For 6 crystals that contain iodine we give the band gap, formation energy and volume per atom. All values were computed with vdW-DF-C09 using SIESTA.

| crystal | band gap (eV) | formation energy (eV/atom) | volume per atom (Å³) |
|---|---|---|---|
| YIO (P4/nmm) | 3.30 | −3.17 | 22.919 |
| Cs2IF (P4/mbm) | 3.40 | −2.46 | 37.359 |
| NaAg3I4 (P-43m) | 1.92 | −0.70 | 36.404 |
| NbInP2I2 (P2/m) | 0.00 | −0.25 | 26.336 |
| GaSbI (P-3m1) | 0.00 | −0.22 | 29.424 |
| AgIO4 (I-42m) | 0.00 | 0.03 | 15.328 |

There is a general tendency for the formation energy to decrease as the band gap increases. The tendency does not hold for Cs2IF and YIO. Although Cs2IF has the larger band gap of the two (3.40 eV, 3.30 eV), its formation energy of −2.46 eV/atom is higher than the −3.17 eV/atom of YIO.